The following table reports calculated values of the formation energy, mean nearest-neighbour distance and density for 7 crystals that contain tantalum, obtained at the PBEsol level in VASP 6.6.1. The column of mean atomic masses derives from the formulas and not from the calculations.

| crystal | formation energy (eV/atom) | mean atomic mass (u) | mean nearest-neighbour distance (Å) | density (g/cm³) |
|---|---|---|---|---|
| ZrHfTaN3 (P-3m1) | −1.694 | 82.1 | 2.220 | 12.2 |
| TaCu6W (P-6m2) | 0.292 | 93.3 | 2.566 | 12.1 |
| LiTa2O5 (Pnma) | −2.588 | 56.1 | 1.908 | 7.4 |
| ScTaGa2Pt2 (Pmc2_1) | −0.752 | 125.9 | 2.577 | 13.0 |
| Hf4Ta3NbRe4 (P2/m) | −0.325 | 174.5 | 2.800 | 16.1 |
| Ti2TaNiPd2Ge3 (Amm2) | −0.637 | 85.1 | 2.481 | 9.6 |
| Ta2AsP (Amm2) | −0.718 | 116.9 | 2.534 | 12.0 |

Of the crystals in the table, Hf4Ta3NbRe4 has the highest density, at 16.1 g/cm³, while LiTa2O5 has the lowest, at 7.4 g/cm³. In most of these crystals a larger mean nearest-neighbour distance is matched by a higher density, although this holds as a tendency rather than a rule. A counterexample is provided by Ta2AsP, whose mean nearest-neighbour distance is larger than that of ZrHfTaN3 (2.534 Å against 2.220 Å) while its density is lower (12.0 g/cm³ against 12.2 g/cm³).